### Table: band gap and volume per atom of crystals of space group I-4 that contain tellurium

This table covers 6 crystals of space group I-4 that contain tellurium. It shows band gap and volume per atom. These were computed with SG4, using VASP.

```
crystal     band gap (eV)  volume per atom (Å³)
NaAl2AgTe4            1.5                 31.64
LiAl2AgTe4            1.8                 29.47
Al2InAgTe4            0.0                 28.47
Al2CuAgTe4            1.1                 28.20
CdCu2GeTe4            0.0                 27.95
ZnCu2GeTe4            0.0                 26.50
```

Volume per atom and band gap tend to go together. Where the volume per atom is larger, the band gap is usually larger too. The tendency does not hold for NaAl2AgTe4 and LiAl2AgTe4. The volume per atom is 31.64 Å³ for NaAl2AgTe4 and 29.47 Å³ for LiAl2AgTe4. The band gap is 1.5 eV for NaAl2AgTe4 and 1.8 eV for LiAl2AgTe4, so smaller for NaAl2AgTe4.